With RPBE in GPAW, the band gaps were calculated for 7 crystals that contain indium, and the table collects the results. Structural relaxation had been carried out separately, with PBE+D3(BJ). The column of mean atomic mass is derived from the formula rather than calculated. Band gaps calculated with RPBE are usually smaller than measured ones.

\begin{tabular}{lrrr}
\hline
crystal & structure & band gap (eV) & mean atomic mass (u) \\
\hline
In4Te3S & Pm & 0.28 & 109.3 \\
In4Te2SeS & Pm & 0.41 & 103.2 \\
In4TeSe2S & Pm & 0.43 & 97.1 \\
In6Se5S & Cm & 0.48 & 93.0 \\
GaIn3Se4 & Cm & 0.44 & 91.3 \\
In4Se3S & Pm & 0.54 & 91.0 \\
InCuCl2F2 & P4mm & 0.00 & 47.9 \\
\hline
\end{tabular}

The values of mean atomic mass and band gap in the table appear unrelated.